The table below gives band gap, mean nearest-neighbour distance and electron affinity for 8 films with (0001) faces that contain nitrogen, calculated with PBE using VASP 6.6.1.

| crystal | crystal structure | film | band gap (eV) | mean nearest-neighbour distance (Å) | electron affinity (eV) |
|---|---|---|---|---|---|
| AlN(0001) | – | 15 Å, Al at the surface | 3.22 | 1.9149 | 1.994 |
| Sc2Al5N7(0001) | – | 15 Å, Sc at the surface | 2.22 | 1.9145 | 1.365 |
| Al5Ga2N7(0001) | – | 15 Å, Ga at the surface | 2.20 | 1.9143 | 2.539 |
| Ge15P2N18(0001) | – | 8 Å, P at the surface | 0.96 | 1.8396 | 4.769 |
| Ge15As2N18(0001) | – | 8 Å, As at the surface | 0.92 | 1.8478 | 4.590 |
| Ge3N4(0001) | – | 8 Å, N at the surface | 0.69 | 1.8133 | 5.236 |
| Al5In2N7(0001) | – | 15 Å, In at the surface | 0.35 | 1.9337 | 2.253 |
| Sn3N4(0001) | P6_3/m | 6.9 Å | 0.26 | 2.0162 | 5.547 |

AlN(0001) has the largest band gap in the table, at 3.22 eV. The smallest band gap belongs to Sn3N4(0001), at 0.26 eV. The band gap and the electron affinity mostly move in opposite directions: a larger band gap usually comes with a smaller electron affinity. Ge15P2N18(0001) and Al5In2N7(0001) are an example where the tendency fails: the band gap of Ge15P2N18(0001) is larger (0.96 eV against 0.35 eV), and still its electron affinity, 4.769 eV, is larger than the 2.253 eV found for Al5In2N7(0001). On average, the band gap is 2.00 eV for the 4 crystals that contain aluminium, and 0.71 eV for the rest.